Below are 9 crystals of two elements. For each one the density, formation energy and mean nearest-neighbour distance were calculated with PBE+rVV10L, using VASP.

| crystal | structure | density (g/cm³) | formation energy (eV/atom) | mean nearest-neighbour distance (Å) |
|---|---|---|---|---|
| InP | rock salt | 5.78 | -0.01 | 2.7544 |
| Bi4As | I4/mmm | 10.57 | 0.14 | 3.2351 |
| Bi5Sb3 | R3m | 8.58 | 0.00 | 3.0378 |
| Cd3P2 | Pn-3m | 5.51 | 0.16 | 2.6934 |
| BiSe | NiAs type | 8.67 | -0.17 | 3.0761 |
| Sc2O3 | R-3c | 3.87 | -3.59 | 2.0730 |
| InAs | Immm | 6.73 | -0.05 | 2.8590 |
| AgPt3 | Cu3Au type | 18.24 | 0.03 | 2.8151 |
| NbSi2 | P6/mmm | 5.54 | -0.10 | 2.5811 |

- As a rule, the density is higher in the crystals whose mean nearest-neighbour distance is larger. The rule is not strict.
- Compare Bi5Sb3 and AgPt3. The mean nearest-neighbour distance is larger for Bi5Sb3, 3.0378 Å against 2.8151 Å. Still, the density of Bi5Sb3 is lower, 8.58 g/cm³ against 18.24 g/cm³.
- InAs and AgPt3 are almost alike in mean nearest-neighbour distance, with 2.8590 Å and 2.8151 Å. In density they are clearly apart, with 6.73 g/cm³ and 18.24 g/cm³.